This section reports the mean nearest-neighbour distance and density of 16 crystals of space group I4/mmm. The values were computed at the CHGNet 0.3.0 level using the chgnet package. Unlike the other columns, the mean atomic mass comes from the formula alone.

| crystal | mean atomic mass (u) | mean nearest-neighbour distance (Å) | density (g/cm³) |
|---|---|---|---|
| BaMnSb2 | 108.95 | 3.06 | 5.9 |
| Ag3Sn | 110.58 | 3.01 | 9.4 |
| VPt3 | 159.05 | 2.76 | 17.6 |
| LaPt2Si2 | 117.05 | 2.63 | 10.5 |
| LaPd2Si2 | 81.58 | 2.62 | 7.3 |
| LaCu2Si2 | 64.43 | 2.59 | 6.2 |
| SrCo2As2 | 71.07 | 2.52 | 6.4 |
| LaRu2P2 | 80.60 | 2.52 | 7.5 |
| LaNi2Si2 | 62.49 | 2.52 | 6.3 |
| FeNi3 | 57.98 | 2.49 | 8.8 |
| FeNi2 | 57.74 | 2.47 | 8.8 |
| CaCo2P2 | 43.98 | 2.39 | 5.2 |
| Sr2HfO4 | 59.68 | 2.17 | 6.4 |
| Be12Pt | 23.33 | 2.15 | 4.6 |
| K2La2Ti3O10 | 38.80 | 2.08 | 4.8 |
| Ta2O5 | 63.13 | 1.92 | 5.5 |

The mean nearest-neighbour distance ranges from 1.92 Å for Ta2O5 to 3.06 Å for BaMnSb2. A higher mean atomic mass usually goes together with a larger mean nearest-neighbour distance in this table. Ta2O5 and FeNi2 run against this tendency. Ta2O5 has the higher mean atomic mass (63.13 u against 57.74 u), yet its mean nearest-neighbour distance is smaller (1.92 Å against 2.47 Å). VPt3 and BaMnSb2 likewise do not follow the tendency. With 159.05 u, VPt3 has a higher mean atomic mass than BaMnSb2, which reaches 108.95 u. The mean nearest-neighbour distance of VPt3 is nonetheless smaller, at 2.76 Å against 3.06 Å. With mean atomic masses of 62.49 u and 63.13 u, LaNi2Si2 and Ta2O5 are close in mean atomic mass. In mean nearest-neighbour distance they are far apart, at 2.52 Å and 1.92 Å.